Using PBE in SIESTA, we obtained the minimum direct gaps of 10 crystals of three elements. The table shows them. We used structures relaxed with r2SCAN. The column for mean atomic mass is derived from the formula rather than calculated.

| crystal | minimum direct gap (eV) | mean atomic mass (u) |
|---|---|---|
| NaLuS2 (R-3m) | 3.2 | 66 |
| SiGeO4 (Pnc2) | 3.2 | 27 |
| Rb5AgTe3 (P-62m) | 1.2 | 102 |
| Li5AgTe3 (P-62m) | 0.8 | 58 |
| Zr3TiO8 (I4/mmm) | 1.8 | 37 |
| Mg2GeO4 (P-3m1) | 3.6 | 26 |
| Na5AgTe3 (P-62m) | 0.7 | 67 |
| AlAgS2 (I-42d) | 2.2 | 50 |
| Ca2PbO4 (Pbam) | 1.8 | 50 |
| Rb5NaSe3 (P-62m) | 1.1 | 76 |

A trend links the two properties. When the minimum direct gap is larger, the mean atomic mass is usually lower. Compare NaLuS2 with Zr3TiO8. The minimum direct gap of NaLuS2 is larger, at 3.2 eV against 1.8 eV. But its mean atomic mass is higher, at 66 u against 37 u. The minimum direct gap ranges from 0.7 eV for Na5AgTe3 to 3.6 eV for Mg2GeO4.